## Films with (110) faces, with calculated density of states near the Fermi level, work function and surface energy

The density of states near the Fermi level, work function and surface energy listed here for 15 films with (110) faces are calculated values. We obtained them with PBE in GPAW.

```
crystal         crystal structure    film  DOS within 0.2 eV of the Fermi level (states/eV per atom)  work function (eV)  surface energy (J/m²)
ZrMoSi(110)                  Fmmm   4.4 Å                                                        0.9                 3.8                    1.9
MgCd(110)                    Pmma   8.2 Å                                                        0.4                 3.8                    0.5
NbC(110)              zinc blende   6.8 Å                                                        0.3                 3.9                    1.9
V2CN(110)                  P4/mmm   8.3 Å                                                        0.8                 4.0                    1.1
Al2Cu(110)                   Immm  11.3 Å                                                        0.4                 4.0                    0.7
Li2AgSn(110)                F-43m   9.3 Å                                                        0.4                 4.1                    0.7
Ti2AlGa(110)                 Pmmm   4.6 Å                                                        1.6                 4.3                    1.7
GaCo2Sn(110)               P4/mmm   4.3 Å                                                        1.4                 4.5                    1.0
Nb(110)                       bcc  11.7 Å                                                        1.4                 4.5                    2.1
Al3NiAg2(110)              P4/mmm   8.4 Å                                                        0.4                 4.6                    1.0
FeCoNi2B2(110)               Fmm2   7.3 Å                                                        0.8                 4.6                    2.4
Al2CuRu(110)               P4/mmm   8.7 Å                                                        0.4                 4.7                    1.6
Al2CoRu(110)              Heusler   4.2 Å                                                        1.6                 4.8                    2.3
AlNi(110)               CsCl type   4.1 Å                                                        0.7                 4.8                    1.6
AgAu(110)                  P4/mmm   4.1 Å                                                        0.3                 4.8                    0.9
```

If you separate the 3 crystals that contain nickel from the others, their mean work function is 4.7 eV, against 4.3 eV for the remainder. In this table the surface energy and the work function show no clear relation.